Here we report the density of states near the Fermi level, volume per atom and formation energy for 6 crystals of space group P3m1, all calculated with r2SCAN using VASP.

| crystal | DOS within 0.2 eV of the Fermi level (states/eV per atom) | volume per atom (Å³) | formation energy (eV/atom) |
|---|---|---|---|
| MgCu3O4 | 0.92 | 11.4 | -1.119 |
| CuAgAu3Sn3 | 0.37 | 21.2 | -0.046 |
| NbWSi2C4 | 0.32 | 11.9 | 0.041 |
| Ta4GeSnC4 | 0.26 | 15.9 | 0.080 |
| Al3NiPt | 0.19 | 14.8 | -0.862 |
| PbC5 | 0.15 | 9.7 | 1.370 |

The density of states near the Fermi level and the formation energy tend to move in opposite directions: a higher density of states near the Fermi level usually comes with a lower formation energy. The tendency does not hold for NbWSi2C4 and Al3NiPt. Although NbWSi2C4 has a higher density of states near the Fermi level (0.32 states/eV per atom, against 0.19 states/eV per atom for Al3NiPt), its formation energy of 0.041 eV/atom is higher than the -0.862 eV/atom of Al3NiPt. At 0.92 states/eV per atom, the density of states near the Fermi level of MgCu3O4 is the highest in the table. PbC5 sits at the other end with 0.15 states/eV per atom. Averaged over the 3 crystals that contain carbon, the density of states near the Fermi level comes to 0.24 states/eV per atom. The other crystals give a mean of 0.49 states/eV per atom.